### Calculated defect formation energy and gap between filled and empty levels for point defects in crystals that contain oxygen

Here are 14 point defects in crystals that contain oxygen. The columns show defect formation energy and gap between filled and empty levels. These are calculated values. The method is PBEsol, and the program is GPAW.

| crystal | crystal structure | defect | defect formation energy (eV) | gap between filled and empty levels (eV) |
|---|---|---|---|---|
| Si2N2O | Cmc2_1 | Si vacancy, cell of 29 atoms | 13.1 | 0.169 |
| HfO2 | Pca2_1 | Hf vacancy, cell of 23 atoms | 5.8 | 0.000 |
| Al2CoO4 | spinel | Co-on-Al antisite, cell of 28 atoms | 4.7 | 0.545 |
| MgSiO3 | C2/m | Mg-on-Si antisite, cell of 30 atoms | 4.1 | 0.000 |
| SnSiO4 | P-42_1m | O vacancy (4-fold site), cell of 23 atoms | 4.0 | 2.522 |
| In2O3 | R-3c | O vacancy, cell of 29 atoms | 3.8 | 0.101 |
| Si2GeSnO8 | C2/m | Ge-on-Si antisite, cell of 36 atoms | 2.7 | 2.453 |
| RbKSn2O3 | R-3m | Rb vacancy, +1% biaxial strain in the (0001) plane, cell of 27 atoms | 2.6 | 0.000 |
| LaYNb2O8 | C2 | Y interstitial, cell of 25 atoms | 2.2 | 0.000 |
| CoSnBi2O6 | R3 | Bi vacancy (site 2 of 2), cell of 29 atoms | 2.0 | 0.000 |
| MgZnO2 | Amm2 | O interstitial, −0.5% biaxial strain in the (10-10) plane, cell of 33 atoms | 1.8 | 1.431 |
| Mg2SnO4 | spinel | H interstitial, cell of 29 atoms | 1.2 | 0.000 |
| MgO | wurtzite | O vacancy, cell of 35 atoms | 0.8 | 2.095 |
| ZrHfO4 | P2_1/m | Hf-on-Zr antisite, cell of 24 atoms | 0.0 | 4.259 |

The defect formation energy and the gap between filled and empty levels show no clear relation in this table. Defects are treated as neutral. Any atom added or removed is exchanged with its pure element.